Using r2SCAN+SOC as implemented in the unnamed code, we computed the change in volume per atom, substitution energy and distance to the site's neighbours of 9 point defects in crystals that contain zinc. The table below summarizes these values.

```
crystal      crystal structure                      defect  change in volume (%)  substitution energy (eV)  mean distance to neighbours (Å)
ZnO                   wurtzite  Te-doped, cell of 36 atoms                  3.45                      4.73                            2.341
Cu2ZnSnS4                  I-4  Re-doped, cell of 32 atoms                  2.59                      3.34                            2.235
Zn2GeSnN4                   Pc  Sb-doped, cell of 32 atoms                  2.92                      2.83                            2.013
MgZn2Hg2Te5              I-4m2  Au-doped, cell of 50 atoms                 −0.61                      2.49                            2.733
Zn2Si2As3P                  C2  Ge-doped, cell of 32 atoms                  0.95                      1.65                            2.396
ZnCu2GeSe4               I-42m  Sb-doped, cell of 32 atoms                  2.21                      1.03                            2.661
ZnSnAs2                  I-42d  Pb-doped, cell of 32 atoms                  0.61                      0.63                            2.697
ZnS                     P6_3mc  Be-doped, cell of 32 atoms                 −1.77                     −0.25                            2.171
Cu2ZnSnSe4               I-42m  Li-doped, cell of 40 atoms                  0.49                     −1.84                            2.496
```

The change in volume per atom and the substitution energy largely move together, so a larger change in volume per atom mostly comes with a higher substitution energy. The trend does not hold for Sb-doped ZnCu2GeSe4 and Au-doped MgZn2Hg2Te5. Although the change in volume per atom of Sb-doped ZnCu2GeSe4, 2.21 %, is larger than that of Au-doped MgZn2Hg2Te5, −0.61 %, its substitution energy is lower, at 1.03 eV against 2.49 eV. Of all the entries, Te-doped ZnO reaches the highest substitution energy, 4.73 eV, whereas Li-doped Cu2ZnSnSe4 shows the lowest, −1.84 eV.